# Films that contain bismuth: surface energy and mean nearest-neighbour distance

The following 20 films that contain bismuth were calculated with PET-OMat-S in UPET 0.3.1, and the table reports their surface energy and mean nearest-neighbour distance.

| crystal | crystal structure | film | surface energy (J/m²) | mean nearest-neighbour distance (Å) |
|---|---|---|---|---|
| InBBiAs(11-20) | R3m | 4.1 Å | 0.3 | 2.2579 |
| Bi2SO2(101) | I4/mmm | 7.4 Å | 0.3 | 2.3085 |
| CuBiS2(100) | Pnma | 12.3 Å | 0.3 | 2.3986 |
| InNi3Bi(11-20) | P-6m2 | 4.3 Å | 0.7 | 2.5176 |
| InNi2Bi(100) | Pmn2_1 | 4.0 Å | 0.6 | 2.5194 |
| MgNiBi(110) | half-Heusler | 4.4 Å | 0.7 | 2.5272 |
| NaBiS2(11-20) | R-3m | 4.0 Å | 0.2 | 2.5951 |
| GaInBiAs(11-20) | R3m | 11.0 Å | 0.4 | 2.6039 |
| Cu2SnBi(11-20) | P-6m2 | 6.4 Å | 0.7 | 2.6275 |
| Li3Bi(10-10) | P6_3/mmc | 8.3 Å | 0.8 | 2.6721 |
| LaNiBi(110) | half-Heusler | 7.0 Å | 0.8 | 2.7420 |
| AgBiAsI(11-20) | P3m1 | 8.5 Å | 0.2 | 2.7430 |
| Ge2BiSbTe5(010) | Cm | 6.1 Å | 0.1 | 2.8055 |
| AuSnBi(11-20) | P3m1 | 6.3 Å | 0.4 | 2.8377 |
| Mg3Bi2(11-20) | P-3m1 | 4.7 Å | 0.3 | 2.9213 |
| ScBi(001) | rock salt | 14.9 Å | 0.5 | 2.9733 |
| EuMg2Bi2(0001) | P-3m1 | 15.3 Å | 0.4 | 3.0081 |
| LiLaBi2(100) | P4/nmm | 6.8 Å | 0.7 | 3.0092 |
| YBi(110) | rock salt | 11.0 Å | 0.9 | 3.1193 |
| Na3Bi(110) | Fm-3m | 10.7 Å | 0.3 | 3.2158 |

Among the crystals listed, Na3Bi(110) has the largest mean nearest-neighbour distance, at 3.2158 Å, while InBBiAs(11-20) has the smallest, at 2.2579 Å. The mean nearest-neighbour distance and the surface energy appear to be unrelated for the crystals considered here. NaBiS2(11-20) and Cu2SnBi(11-20) have nearly the same mean nearest-neighbour distance (2.5951 Å and 2.6275 Å) but clearly different surface energies (0.2 J/m² and 0.7 J/m²).